Mean nearest-neighbour distance and density of crystals that contain nitrogen

Each row of the table is one of 13 crystals that contain nitrogen, and the columns give the mean nearest-neighbour distance and density. These values were obtained by calculation with PBEsol in VASP.

<table>
<tr><th>crystal</th><th>structure</th><th>mean nearest-neighbour distance (Å)</th><th>density (g/cm³)</th></tr>
<tr><td>Hf2Ti2C3N</td><td>R-3m</td><td>2.20</td><td>9.57</td></tr>
<tr><td>Hf2CN</td><td>C2/m</td><td>2.25</td><td>13.49</td></tr>
<tr><td>Al2Ga9InN12</td><td>P31m</td><td>1.94</td><td>5.80</td></tr>
<tr><td>KN3</td><td>I4/mcm</td><td>1.72</td><td>1.18</td></tr>
<tr><td>ZrHfTi2Nb2N6</td><td>C2</td><td>2.15</td><td>8.37</td></tr>
<tr><td>HfNb3N4</td><td>Pm-3m</td><td>2.20</td><td>9.96</td></tr>
<tr><td>HfN</td><td>rock salt</td><td>2.25</td><td>14.12</td></tr>
<tr><td>AlBN2</td><td>P3m1</td><td>1.64</td><td>3.33</td></tr>
<tr><td>Al2BAsN4</td><td>Cm</td><td>1.76</td><td>4.30</td></tr>
<tr><td>Mg2SbN3</td><td>Cmc2_1</td><td>2.01</td><td>4.33</td></tr>
<tr><td>ZrHfNb2N4</td><td>P2/m</td><td>2.22</td><td>9.65</td></tr>
<tr><td>ScGa3N4</td><td>P-43m</td><td>1.98</td><td>5.33</td></tr>
<tr><td>Ga3In3Sb2N4</td><td>P3m1</td><td>2.24</td><td>6.66</td></tr>
</table>

As a rough rule, crystals with a larger mean nearest-neighbour distance also tend to have a higher density. The trend breaks for Ga3In3Sb2N4 and HfNb3N4: Ga3In3Sb2N4 has a larger mean nearest-neighbour distance (2.24 Å, against 2.20 Å for HfNb3N4), but the density of Ga3In3Sb2N4 is lower, at 6.66 g/cm³ against 9.96 g/cm³. Splitting the table helps here. Crystals that contain hafnium, 6 in all, average 10.86 g/cm³ in density, and the rest average 4.42 g/cm³. Of all the crystals listed, HfN has the highest density and KN3 the lowest density, with 14.12 g/cm³ and 1.18 g/cm³.